For 6 crystals that contain tantalum, we calculated the volume per atom and effective electron mass with PBEsol, using VASP, and gathered the results in the table. The mean atomic mass is simply worked out from the formula, not calculated like the other properties.

```
crystal               volume per atom (Å³)  mean atomic mass (u)  electron mass (mₑ)
Lu2ScTaO7 (Ama2)                      12.2                 62.53               1.138
TaSn2BiO6 (Amm2)                      16.2                 72.33               0.723
Li2Ta2CdO7 (I4/mmm)                   11.6                 50.02               0.630
TaNbO4F2 (Pmmm)                       15.1                 46.98               0.566
SrLi2TaNbO7 (P4/mmm)                  11.7                 40.61               0.408
Ta4Fe4BiSb3 (P-43m)                   17.3                126.79               0.349
```

A higher mean atomic mass mostly comes with a larger volume per atom. The trend does not hold for Lu2ScTaO7 and TaNbO4F2. With 62.53 u against 46.98 u, Lu2ScTaO7 is the one whose mean atomic mass is higher, but its volume per atom is smaller (12.2 Å³ against 15.1 Å³). Ta4Fe4BiSb3 has the largest volume per atom in the table, at 17.3 Å³, and Li2Ta2CdO7 the smallest, at 11.6 Å³.